The table below lists the distance to the site's neighbours and substitution energy of 9 lanthanum-doped crystals, calculated with r2SCAN in the unnamed code.

| crystal | crystal structure | defect | mean distance to neighbours (Å) | substitution energy (eV) |
|---|---|---|---|---|
| YNi | Pnma | La-doped, cell of 32 atoms | 2.95 | 0.37 |
| ThSiO4 | I4_1/amd | La-doped, cell of 48 atoms | 2.48 | 4.00 |
| HfTiSe4 | – | La-doped, sheet, cell of 36 atoms | 2.93 | 0.48 |
| SrC2 | I4/mmm | La-doped, cell of 24 atoms | 2.85 | −0.28 |
| Ba3Al3Ga2 | P6_3/mmc | La-doped, cell of 32 atoms | 3.54 | −0.58 |
| Ce2ZrS6 | P-3m1 | La-doped, cell of 36 atoms | 2.95 | 0.15 |
| Ba3P | P6_3/mcm | La-doped, cell of 24 atoms | 2.79 | 0.44 |
| YN | rock salt | La-doped, cell of 54 atoms | 2.53 | 1.41 |
| YSi2 | I4_1/amd | La-doped, cell of 30 atoms | 3.14 | −0.25 |

Of all entries, La-doped Ba3Al3Ga2 has the largest distance to the site's neighbours (3.54 Å) and La-doped ThSiO4 the smallest (2.48 Å). There is a tendency for the substitution energy to be lower where the distance to the site's neighbours is larger. Compared with La-doped SrC2, La-doped YNi has the larger distance to the site's neighbours (2.95 Å against 2.85 Å), but its substitution energy, 0.37 eV, is higher than the −0.28 eV of La-doped SrC2. The defects are neutral, and their energies are for atoms exchanged with the pure elements.